This table gives the volume per atom and band gap of 7 crystals that contain zinc. The figures were calculated, using r2SCAN within the unnamed code.

```
crystal	volume per atom (Å³)	band gap (eV)
LaZnNi2Si (I4mm)	16.85	0.00
ZnPbO2 (P2_1/m)	16.75	2.27
Zn2Hg2TeS3 (P3m1)	24.74	0.00
SrZn4Cu (Cmmm)	17.70	0.00
ZnCu2GeTeSe3 (P1)	23.07	0.27
Zn2GaIn3O8 (R-3m)	12.11	2.06
Mg4Zn3O7 (R-3m)	9.48	2.67
```

- There is a tendency, rather than a strict rule, for a larger volume per atom to accompany a smaller band gap.
- Compare ZnCu2GeTeSe3 with LaZnNi2Si. The volume per atom is 23.07 Å³ for ZnCu2GeTeSe3 and 16.85 Å³ for LaZnNi2Si, so ZnCu2GeTeSe3 has the larger volume per atom, but its band gap is larger: 0.27 eV against 0.00 eV.
- If we separate out the 3 crystals that contain oxygen, their mean band gap comes to 2.33 eV, compared with 0.07 eV for the rest.